A table of distance to the site's neighbours and gap between filled and empty levels for point defects in crystals that contain magnesium

Using r2SCAN in the unnamed plane-wave code, we calculated the distance to the site's neighbours and gap between filled and empty levels of 9 point defects in crystals that contain magnesium, and the results are listed below.

```
crystal    crystal structure                      defect  mean distance to neighbours (Å)  gap between filled and empty levels (eV)
Mg2ZnSe2S             Cmc2_1  Sb-doped, cell of 48 atoms                            2.739                                     0.691
MgCd5Te6                P3m1  Zn-doped, cell of 36 atoms                            2.677                                     1.408
MgO2                    Pa-3  Bi-doped, cell of 48 atoms                            2.344                                     1.694
Mg2InSbN4             Pmn2_1  Ag-doped, cell of 64 atoms                            2.255                                     0.198
Mg2Mo3O8              P6_3mc  In-doped, cell of 26 atoms                            2.127                                     0.000
Mg2ZrO4                I-42d                     12.5% N                            2.055                                     1.514
MgSiO3                  Cmcm   B-doped, cell of 60 atoms                            1.961                                     0.479
MgZnSi2N4                 Pc   C-doped, cell of 32 atoms                            1.816                                     1.204
MgV2O6                  Amm2   N-doped, cell of 36 atoms                            1.671                                     0.840
```

The largest gap between filled and empty levels in the table belongs to Bi-doped MgO2 (1.694 eV). The smallest gap between filled and empty levels belongs to In-doped Mg2Mo3O8 (0.000 eV). No clear pattern connects gap between filled and empty levels with distance to the site's neighbours across the table.